The table lists the maximum atomic spin moment and density of states near the Fermi level of 12 ruthenium-doped crystals, calculated with PBEsol in the unnamed plane-wave code.

| crystal | crystal structure | defect | max. spin moment of an atom (μB) | DOS within 0.4 eV of the Fermi level (states/eV per atom) |
|---|---|---|---|---|
| Co3Ni3Pt2 | Pmmm | Ru-doped, cell of 32 atoms | 1.85 | 1.287 |
| AlFe | CsCl type | Ru-doped, cell of 32 atoms | 1.06 | 1.118 |
| FePd3 | Cu3Au type | Ru-doped, cell of 32 atoms | 3.36 | 1.059 |
| FeCo2Si | Heusler | Ru-doped, cell of 32 atoms | 2.75 | 1.018 |
| Fe3Co4Ni5 | Amm2 | Ru-doped, cell of 24 atoms | 2.68 | 0.986 |
| Fe | bcc | Ru-doped, cell of 32 atoms | 2.25 | 0.937 |
| Fe2B | I4/mcm | Ru-doped, cell of 24 atoms | 1.83 | 0.868 |
| CoCuAg | P3m1 | Ru-doped, cell of 27 atoms | 1.74 | 0.860 |
| FeGe | P2_13 | Ru-doped, cell of 32 atoms | 1.25 | 0.825 |
| MnFe2Si | Heusler | Ru-doped, cell of 32 atoms | 2.42 | 0.795 |
| CrIr3 | Cu3Au type | Ru-doped, cell of 32 atoms | 1.61 | 0.774 |
| Fe2CoGe | F-43m | Ru-doped, cell of 32 atoms | 2.66 | 0.686 |

These results do not tie the maximum atomic spin moment to the density of states near the Fermi level in any consistent way. The density of states near the Fermi level ranges from 0.686 states/eV per atom for Ru-doped Fe2CoGe up to 1.287 states/eV per atom for Ru-doped Co3Ni3Pt2.